Below are the outward shift of the neighbours and maximum shift of a host atom for 12 antimony vacancies in crystals that contain sulfur. I computed every value with PET-OMat-S+D3(BJ) in UPET.

```
crystal      crystal structure                                                                  defect  mean outward shift of neighbours (Å)  max. shift of a host atom (Å)
Bi2Sb2Te3S3                 Cm                              Sb vacancy (3-fold site), cell of 29 atoms                                  0.84                          0.839
Sb2Te2S                   P3m1                              Sb vacancy (site 5 of 6), cell of 44 atoms                                  0.15                          0.335
BiSbS3                  P2_1/m                                            Sb vacancy, cell of 29 atoms                                  0.08                          0.261
Sb2S3                     R-3m  Sb vacancy, −0.5% biaxial strain in the (0001) plane, cell of 34 atoms                                  0.04                          0.117
SbS                      P-3m1                              Sb vacancy (site 1 of 3), cell of 35 atoms                                  0.03                          0.372
Sb4SeS5                     Cm                              Sb vacancy (site 4 of 4), cell of 29 atoms                                  0.02                          0.154
Sb4Te3Se2S                   –        Sb vacancy (next to 2 S, 3 Se and 1 Te), sheet, cell of 19 atoms                                  0.00                          0.395
BiSbTe2S                    Cm                     Sb vacancy (next to 1 S and 5 Te), cell of 29 atoms                                 −0.06                          0.246
Sb6Te8S                   C2/m                             Sb vacancy (next to 6 Te), cell of 29 atoms                                 −0.08                          0.300
BiSb3Te4S2                 R3m                              Sb vacancy (site 2 of 3), cell of 29 atoms                                 −0.12                          0.187
SbSI                      Pnma                                            Sb vacancy, cell of 23 atoms                                 −0.38                          0.870
SbSBr                     Pnma                                            Sb vacancy, cell of 23 atoms                                 −0.44                          1.836
```

Of all rows, the Sb vacancy in SbSBr shows the largest maximum shift of a host atom, at 1.836 Å. The smallest maximum shift of a host atom belongs to the Sb vacancy in Sb2S3, at 0.117 Å. In these crystals the maximum shift of a host atom and the outward shift of the neighbours look unrelated.